Table of crystals of space group P6_3/mmc with mean nearest-neighbour distance, density and minimum direct gap

Here we collect mean nearest-neighbour distance, density and minimum direct gap of 15 crystals of space group P6_3/mmc, each value calculated with r2SCAN using VASP 6.6.1.

| crystal | mean nearest-neighbour distance (Å) | density (g/cm³) | minimum direct gap (eV) |
|---|---|---|---|
| CsMgI3 | 3.170 | 4.26 | 3.82 |
| BaS | 3.107 | 3.52 | 3.02 |
| CsCdBr3 | 3.009 | 4.57 | 3.56 |
| Na2S | 2.821 | 2.15 | 2.51 |
| ZnSe | 2.397 | 5.18 | 0.85 |
| Li2S | 2.293 | 1.63 | 4.31 |
| ScBiO3 | 2.238 | 6.57 | 2.02 |
| LiGaC | 2.202 | 3.99 | 1.87 |
| NaYO2 | 2.166 | 3.52 | 2.38 |
| ZnMoN2 | 2.134 | 8.01 | 1.73 |
| SrTiO3 | 2.088 | 4.92 | 2.26 |
| Li3N | 2.046 | 1.71 | 2.66 |
| Zn4AlInO7 | 1.955 | 5.70 | 1.77 |
| Zn4AlGaO7 | 1.937 | 5.50 | 1.66 |
| CuScO2 | 1.902 | 4.55 | 2.62 |

The table shows the density mostly running against the minimum direct gap: larger minimum direct gap, lower density. Compare CsCdBr3 with NaYO2: the minimum direct gap of CsCdBr3 is larger (3.56 eV against 2.38 eV), and still its density is higher, at 4.57 g/cm³ against 3.52 g/cm³. The comparison of CsMgI3 with Na2S yields a further exception. Here CsMgI3 shows the larger minimum direct gap, 3.82 eV against 2.51 eV for Na2S, and still its density is higher, namely 4.26 g/cm³ rather than 2.15 g/cm³.